## Crystals of space group P3m1: density, elastic constant C33, elastic constant C12 and elastic constant C13

This table holds density, elastic constant C33, elastic constant C12 and elastic constant C13 for 14 crystals of space group P3m1. The values come from SevenNet-l3i5 calculations in SevenNet 0.13.0.

```
crystal,density (g/cm³),C33 (GPa),C12 (GPa),C13 (GPa)
Al2GaB3N6,3.93,521.2,238.3,107
Nb5MoC3N3,8.03,403.5,204.8,205
Ti2Nb3VN6,6.92,362.6,198.7,233
BaTiTe3,5.64,33.7,62.5,32
Al7Co4Rh3,6.26,257.9,111.4,119
BaTiS3,3.91,41.3,66.1,33
Zn4TeSeS2,4.71,104.3,46.0,37
Mg3Cd3SeS5,3.55,82.3,43.5,36
Ni3PtSiSn,10.46,129.2,273.6,127
Zn4TeSe3,5.16,100.0,42.9,33
Ti3Ta3Al2C4,8.30,281.8,131.8,119
BaTiSe3,5.09,58.1,48.4,40
Ni2Pt2SiGe,11.78,148.9,177.4,132
Ti2Nb3WN6,8.48,276.6,182.9,222
```

- Where the elastic constant C12 is higher, the elastic constant C13 is mostly higher as well.
- One exception: Al2GaB3N6 has a higher elastic constant C12 than Ni2Pt2SiGe (238.3 GPa against 177.4 GPa), while its elastic constant C13 is lower (107 GPa against 132 GPa).
- The elastic constant C12 averages 45.2 GPa over the 4 crystals that contain selenium and 164.8 GPa over all others.
- Moving one element down its group gives BaTiS3 66.1 GPa, BaTiSe3 48.4 GPa, BaTiTe3 62.5 GPa. The elastic constant C12 changes direction along the way.
- The elastic constant C12 is highest for Ni3PtSiSn (273.6 GPa) and lowest for Zn4TeSe3 (42.9 GPa).